# Results for crystals with the Heusler structure that contain gallium: lattice parameter a, Fermi velocity and density of states near the Fermi level

Below: lattice parameter a, Fermi velocity and density of states near the Fermi level for 9 crystals with the Heusler structure that contain gallium, as calculated with LDA in GPAW. The column for mean atomic mass came from the chemical formula alone, not from any calculation.

| crystal | a (Å) | mean Fermi velocity (×10⁵ m/s) | DOS within 0.2 eV of the Fermi level (states/eV per atom) | mean atomic mass (u) |
|---|---|---|---|---|
| VGaPt2 | 6.11 | 2.556 | 1.197 | 127.7 |
| MnGa2Co | 5.70 | 1.619 | 1.519 | 63.3 |
| AlGaCo2 | 5.62 | 2.866 | 0.570 | 53.6 |
| AlGaRu2 | 5.93 | 5.215 | 0.797 | 74.7 |
| LiMg2Ga | 6.53 | 6.715 | 0.258 | 31.3 |
| LiGaAg2 | 6.16 | 12.559 | 0.258 | 73.1 |
| ScGaCu2 | 6.03 | 6.220 | 0.327 | 60.4 |
| LiGa2Ir | 5.97 | 8.292 | 0.379 | 84.7 |
| Ga2CuIr | 5.97 | 7.915 | 0.394 | 98.8 |

At the top of the range for lattice parameter a stood LiMg2Ga with 6.53 Å, and at the bottom stood AlGaCo2 with 5.62 Å. In most cases, a crystal with a higher density of states near the Fermi level showed a smaller lattice parameter a. Against this tendency, the lattice parameter a of VGaPt2 (6.11 Å) was larger than that of LiGa2Ir (5.97 Å), even though VGaPt2 had the higher density of states near the Fermi level (1.197 states/eV per atom against 0.379 states/eV per atom). Mean lattice parameter a: 6.22 Å for the 3 crystals that contain lithium, 5.89 Å for the others.